For each of 11 crystals of space group Fm-3m, the table gives volume per atom and band gap. The values come from calculations with PBEsol, carried out in Quantum ESPRESSO.

| crystal | volume per atom (Å³) | band gap (eV) |
|---|---|---|
| TaCo6W | 11.32 | 0.00 |
| GaIn3 | 23.88 | 0.00 |
| CaRu2GeO6 | 11.52 | 0.00 |
| ZrGa12 | 21.94 | 0.00 |
| Fe3Ge | 11.19 | 0.00 |
| Cs2KInI6 | 46.85 | 1.28 |
| Ca2LiReO6 | 11.08 | 1.68 |
| Sr2ZnMoO6 | 12.32 | 2.04 |
| Ba2YTaO6 | 14.93 | 3.43 |
| Cs2NaLaCl6 | 32.53 | 5.08 |
| Rb2NaInF6 | 16.37 | 5.48 |

No clear relation between volume per atom and band gap is seen in this table.